## Calculated band gap and effective electron mass for crystals of four elements

I calculated the band gap and effective electron mass of 11 crystals of four elements with PBE, using VASP, and the values are collected in the table below.

| crystal | band gap (eV) | electron mass (mₑ) |
|---|---|---|
| Li2TaOF5 (P3_1) | 4.69 | 7.6 |
| Cs2SnI3Cl3 (Fmm2) | 0.85 | 0.4 |
| Zr4SN4O (Cm) | 2.01 | 0.7 |
| BaZr2SnO6 (Amm2) | 3.17 | 0.7 |
| LiInPt2F8 (I422) | 1.07 | 1.2 |
| Ga2In2SiO8 (C2/m) | 1.56 | 0.3 |
| CsYSn2O6 (P4/mmm) | 0.79 | 0.2 |
| CsTl3Pb4Br12 (Pm) | 2.69 | 0.5 |
| AlInAg2Te4 (I-4) | 0.52 | 0.1 |
| Li2MgNb2O7 (I4/mmm) | 1.52 | 0.4 |
| Li2TaPO6 (P4/m) | 1.84 | 0.5 |

I see a general trend: a larger band gap usually comes with a larger effective electron mass. One case that goes against this is CsTl3Pb4Br12 and LiInPt2F8: CsTl3Pb4Br12 has the larger band gap of the two (2.69 eV against 1.07 eV), yet its effective electron mass of 0.5 mₑ is smaller than the 1.2 mₑ of LiInPt2F8. I get the largest effective electron mass for Li2TaOF5 (7.6 mₑ) and the smallest effective electron mass for AlInAg2Te4 (0.1 mₑ).